**Bulk modulus and volume per atom of elemental crystals**

I calculated the bulk modulus and volume per atom of 16 elemental crystals with PBE+rVV10L. The program used was VASP. The results are collected in the table.

```
crystal,bulk modulus (GPa),volume per atom (Å³)
Ni (fcc),205.9,10.741
Co (fcc),220.7,10.769
Cu (fcc),147.4,11.811
Ru (fcc),319.5,13.704
Pd (fcc),181.0,15.055
Al (fcc),80.7,16.359
Ag (fcc),101.8,17.378
Au (fcc),151.7,17.665
Ta (bcc),200.6,18.141
Nb (bcc),175.8,18.201
Ge (Pm-3m),71.8,19.865
As (Pm-3m),83.7,20.144
Se (P3_221),21.2,25.879
Sn (fcc),50.3,27.511
Te (P3_221),30.3,33.457
Bi (Pm-3m),49.7,34.529
```

When the volume per atom is larger, the bulk modulus is usually lower. The trend does not hold for Ta and Cu. Ta has a volume per atom of 18.141 Å³, while Cu has 11.811 Å³. However, Ta has a bulk modulus of 200.6 GPa, which is higher than the 147.4 GPa of Cu. Among these crystals, the bulk modulus is highest for Ru, with 319.5 GPa. It is lowest for Se, with 21.2 GPa.